Net spin moment per atom and formation energy computed for crystals of space group I-4m2

I calculated the net spin moment per atom and formation energy of 9 crystals of space group I-4m2 with PBEsol, using Quantum ESPRESSO, and the values are collected in the table below. I added the mean atomic mass for comparison, but it comes straight from the formula rather than from the calculations.

```
crystal	net moment per atom (μB)	formation energy (eV/atom)	mean atomic mass (u)
FePtB2	0.188	-0.138	68.1
MnPtSb	0.000	-0.239	123.9
Mg2VBiN4	0.127	-0.322	45.6
LaCoAuGe2	0.281	-0.537	108.0
LaCoNiGe2	0.265	-0.649	80.4
Na2MnNiO4	0.421	-1.341	28.0
Li2MnCoO4	0.501	-1.697	24.0
Sr4MgCr3O10	0.444	-2.366	38.4
La2Ti3MnO10	0.312	-3.107	39.8
```

The net spin moment per atom ranges from 0.000 μB for MnPtSb up to 0.501 μB for Li2MnCoO4. As far as I can see, mean atomic mass tends to drop as net spin moment per atom rises in this set.

An exception I noticed is LaCoAuGe2: its net spin moment per atom of 0.281 μB is above the 0.127 μB of Mg2VBiN4, but its mean atomic mass, 108.0 u, is higher than the 45.6 u I get for Mg2VBiN4. If I take only the 4 crystals that contain oxygen, the net spin moment per atom averages 0.419 μB. The others average 0.172 μB.